Films that contain arsenic and their electron affinity, ionisation energy and band gap

In this section I turn to 20 films that contain arsenic. Their electron affinity, ionisation energy and band gap, as listed below, come from calculations with LAK that I carried out in VASP. The atomic positions and cell shapes are those obtained by an earlier relaxation with PBE.

```
crystal              crystal structure                    film  electron affinity (eV)  ionisation energy (eV)  band gap (eV)
Mg2AsI(11-20)                      R3m                   4.4 Å                     3.1                     5.4            2.3
AlAs(110)                  zinc blende                   4.1 Å                     3.5                     5.9            2.4
Al2AsP(11-20)                     P3m1                  11.9 Å                     3.6                     5.8            2.2
AlInAsP(11-20)                     R3m                   8.2 Å                     3.8                     5.6            1.8
In5Sb3As2(100)                   I-4m2                   4.6 Å                     3.8                     5.0            1.2
Ga2In3As5(100)                   I-4m2                   8.5 Å                     3.9                     5.2            1.3
Al3Ga2As5(11-20)                   R3m                   8.1 Å                     3.9                     5.5            1.6
GaIn4Sb3As2(11-20)                 R3m                   9.0 Å                     3.9                     4.9            1.0
Al2SbAs(11-20)                     R3m                   8.5 Å                     3.9                     5.3            1.4
RbAsF6(11-20)                      R-3                  11.7 Å                     4.1                    10.0            5.9
Al5AsP4(11-20)                     R3m                   7.9 Å                     4.1                     6.0            1.9
B2SbAs(11-20)                     P3m1                   7.1 Å                     4.1                     5.1            1.0
Al3As2P(010)                      Imm2                  18.0 Å                     4.2                     5.8            1.6
Al5B5Sb2As8(11-20)                   –  9 Å, Sb at the surface                     4.2                     4.9            0.8
Al4SbAsP2(010)                      Cm                  10.1 Å                     4.3                     5.5            1.2
AlBAs2(11-20)                        –  9 Å, As at the surface                     4.4                     5.2            0.8
Al3Ga3Bi2SbAs3(010)                 Cm                   6.4 Å                     4.5                     4.9            0.4
AlGa2As3(100)                    I-4m2                   6.1 Å                     4.7                     5.4            0.8
Al2GaSb2As(11-20)                 P3m1                   6.4 Å                     4.7                     5.1            0.5
Al4InAs2P3(11-20)                  R3m                   6.0 Å                     4.8                     5.7            0.9
```

By and large, electron affinity and band gap run against each other in this table. A counterexample: RbAsF6(11-20) (electron affinity 4.1 eV, band gap 5.9 eV) and In5Sb3As2(100) (electron affinity 3.8 eV, band gap 1.2 eV). The electron affinity of RbAsF6(11-20) is larger, yet its band gap is larger. Likewise, Al3As2P(010) has a larger electron affinity than GaIn4Sb3As2(11-20), at 4.2 eV against 3.9 eV, while its band gap of 1.6 eV is nonetheless larger than the value of 1.0 eV for GaIn4Sb3As2(11-20). No crystal in the table exceeds Al4InAs2P3(11-20) in electron affinity (4.8 eV), and none falls below Mg2AsI(11-20) (3.1 eV).